Table of linear thermal expansion coefficient at 300 K, Debye temperature, heat capacity at 300 K and formation energy for crystals that contain molybdenum

This table contains calculated linear thermal expansion coefficient at 300 K, Debye temperature, heat capacity at 300 K and formation energy for 9 crystals that contain molybdenum. Method: PET-OMAD-S. Program: UPET 0.3.1.

| crystal | structure | linear thermal expansion at 300 K (×10⁻⁶/K) | elastic Debye temperature (K) | isobaric heat capacity at 300 K (J/(K·mol of atoms)) | formation energy (eV/atom) |
|---|---|---|---|---|---|
| Nb2Mo | I4/mmm | 6.2 | 314.16 | 23.7 | -0.10 |
| VMo | CsCl type | 6.8 | 337.58 | 23.1 | -0.13 |
| WMo2 | I4/mmm | 5.3 | 370.77 | 23.6 | 0.00 |
| NbMo3 | P4/mmm | 5.4 | 379.51 | 23.4 | -0.07 |
| VMo3 | Fm-3m | 5.2 | 401.24 | 23.1 | -0.10 |
| MoGe2 | I4/mmm | 9.9 | 500.68 | 23.7 | -0.24 |
| MoP | WC type | 6.4 | 531.03 | 21.3 | -0.76 |
| MoP | NiAs type | 9.5 | 560.61 | 22.1 | -0.67 |
| Mo3P2C | R32 | 5.5 | 587.60 | 20.5 | -0.41 |

Of all entries, WMo2 has the highest formation energy, 0.00 eV/atom, and MoP (WC type) the lowest formation energy, -0.76 eV/atom. A higher formation energy mostly goes with a lower Debye temperature in this set.

The tendency does not hold in every case. Compare WMo2 and Nb2Mo: the former has the higher formation energy (0.00 eV/atom against -0.10 eV/atom), but its Debye temperature is higher (370.77 K against 314.16 K). NbMo3 and VMo also depart from the tendency. NbMo3 has the higher formation energy (-0.07 eV/atom vs. -0.13 eV/atom) but the higher Debye temperature (379.51 K vs. 337.58 K). Splitting the table into the 3 crystals that contain phosphorus and the rest gives a mean formation energy of -0.61 eV/atom for the first group and -0.11 eV/atom for the second.